A table of maximum zone-centre phonon frequency without LO shift, lattice parameter c and volume per atom for crystals of space group P321 that contain oxygen

This table lists the maximum zone-centre phonon frequency without LO shift, lattice parameter c and volume per atom of 6 crystals of space group P321 that contain oxygen. The values were calculated with CHGNet 0.3.0 in the chgnet package.

| crystal | max. phonon at Γ, no LO shift (cm⁻¹) | c (Å) | volume per atom (Å³) |
|---|---|---|---|
| ZrHfO2 | 374.4 | 6.523 | 13.1 |
| HfTiO2 | 426.6 | 6.138 | 11.9 |
| Cu3WPb3Sb2O14 | 674.4 | 5.453 | 15.5 |
| Hg3WPb3Sb2O14 | 677.8 | 5.802 | 18.1 |
| Mg3WPb3Sb2O14 | 693.7 | 5.281 | 15.7 |
| Cd3WPb3Sb2O14 | 698.9 | 5.582 | 17.3 |

The volume per atom and the maximum zone-centre phonon frequency without LO shift seem to rise together. There may be exceptions to this. One exception can be seen when ZrHfO2 is compared with HfTiO2. ZrHfO2 has the larger volume per atom, 13.1 Å³ against 11.9 Å³. But its maximum zone-centre phonon frequency without LO shift is lower, 374.4 cm⁻¹ against 426.6 cm⁻¹. The table spans values of the maximum zone-centre phonon frequency without LO shift from 374.4 cm⁻¹ to 698.9 cm⁻¹. The top value is found for Cd3WPb3Sb2O14. The bottom value is found for ZrHfO2.

Calculations of this kind do not show whether all of these crystals can be made. Some of them exist only on paper.